### Calculated change in volume per atom and distance to the site's neighbours of point defects in crystals that contain copper

The table lists the change in volume per atom and distance to the site's neighbours of 14 point defects in crystals that contain copper, calculated with PET-OMat-S in UPET 0.3.1.

```
crystal     crystal structure                      defect  change in volume (%)  mean distance to neighbours (Å)
BaScCuSe3                Cmcm  Bi-doped, cell of 36 atoms                 1.571                             2.66
ZnCu2GeSe4              I-42m  Pb-doped, cell of 32 atoms                 5.201                             2.88
MgCu2O3                  Pmmn  Ag-doped, cell of 48 atoms                 1.117                             2.18
Cu2Se                    Cmcm                      25% As                -1.105                             2.38
CsCu2I3                  Cmcm  Te-doped, cell of 24 atoms                -0.216                             2.48
BaCu3O4                  Cmmm                    16.7% Li                -1.380                             2.00
SrCuP                P6_3/mmc                    12.5% Ni                -0.529                             2.32
Zr2CuAgSi4              P-4m2  Pt-doped, cell of 32 atoms                -0.511                             2.58
InCuTe2                 I-42d  Pb-doped, cell of 32 atoms                 1.251                             3.05
Al3In2CuO8                 Cm  Hg-doped, cell of 28 atoms                 0.597                             2.37
Cu2SeS                   P3m1                    16.7% Sb                 1.372                             2.55
BaCuRuAs2               I-4m2  La-doped, cell of 25 atoms                -2.688                             3.35
SmCu4Ag                 F-43m  Pd-doped, cell of 24 atoms                -0.693                             3.00
MgCu2             cubic Laves  Li-doped, cell of 24 atoms                 0.452                             2.48
```

The distance to the site's neighbours shows no systematic dependence on the change in volume per atom for these crystals. Among these crystals, Pb-doped ZnCu2GeSe4 has the largest change in volume per atom (5.201 %) and La-doped BaCuRuAs2 the smallest change in volume per atom (-2.688 %). The mean change in volume per atom is 1.760 % for the 4 crystals that contain selenium and -0.260 % for all other crystals in the table.